## Maximum gap near the Fermi level and maximum shift of a host atom of selected point defects in crystals that contain gallium

For 18 point defects in crystals that contain gallium, the maximum gap near the Fermi level and maximum shift of a host atom given below were computed with the unnamed code at the r2SCAN+D3(BJ) level.

\begin{tabular}{lrrrr}
\hline
crystal & crystal structure & defect & max. gap near the Fermi level (eV) & max. shift of a host atom (Å) \\
\hline
Al4GaSbAs4 & R3m & Ga-on-Al antisite (site 3 of 4), cell of 40 atoms & 0.7 & 0.005 \\
GaIn3N4 & R3m & N vacancy (site 1 of 4), cell of 31 atoms & 0.9 & 0.079 \\
AlGa2Te3 & C2/m & Xe interstitial, cell of 37 atoms & 0.8 & 1.398 \\
Al3Ga5Se4S4 & P3m1 & Al-on-Ga antisite (site 2 of 5), cell of 48 atoms & 1.2 & 0.057 \\
Sc2AlGaO6 & R3 & Sc vacancy (site 1 of 2), cell of 39 atoms & 4.1 & 0.261 \\
LaGaSe2O & Pca2\_1 & O vacancy, cell of 39 atoms & 0.9 & 0.616 \\
ScAlGa2O6 & R3 & Al vacancy, cell of 39 atoms & 3.9 & 0.381 \\
Ga2TeSe & P6\_3mc & Cu interstitial, cell of 73 atoms & 0.9 & 0.128 \\
AlGaIn2O6 & P-6m2 & Ga-on-In antisite, cell of 30 atoms & 2.5 & 0.134 \\
CaGa2O4 & spinel & Ga vacancy, cell of 27 atoms & 2.9 & 0.309 \\
GaN & wurtzite & H interstitial, +2\% biaxial strain in the (0001) plane, cell of 37 atoms & 2.1 & 0.665 \\
Y6ScGaN8 & C2/m & Sc-on-Y antisite (site 1 of 3), cell of 32 atoms & 0.8 & 0.355 \\
Ga4InCu3O8 & Pmm2 & Cu vacancy (site 2 of 3), cell of 31 atoms & 0.5 & 0.533 \\
Ga3AsN2 & Cmc2\_1 & Ga interstitial, cell of 37 atoms & 1.1 & 0.638 \\
YAl6GaIn4N12 & P1 & N vacancy (site 2 of 12), cell of 23 atoms & 1.9 & 0.207 \\
GaIn3Te2Se2 & P3m1 & Ga interstitial, cell of 33 atoms & 0.9 & 0.178 \\
GaP & zinc blende & P interstitial, cell of 33 atoms & 1.1 & 0.735 \\
AlGaO3 & R32 & H interstitial, cell of 41 atoms & 4.9 & 0.233 \\
\hline
\end{tabular}

Of all entries, the Xe interstitial in AlGa2Te3 shows the largest maximum shift of a host atom, 1.398 Å, whereas the maximum shift of a host atom of the Ga-on-Al antisite in Al4GaSbAs4, 0.005 Å, is the smallest. For the crystals listed, the maximum gap near the Fermi level shows no evident dependence on the maximum shift of a host atom.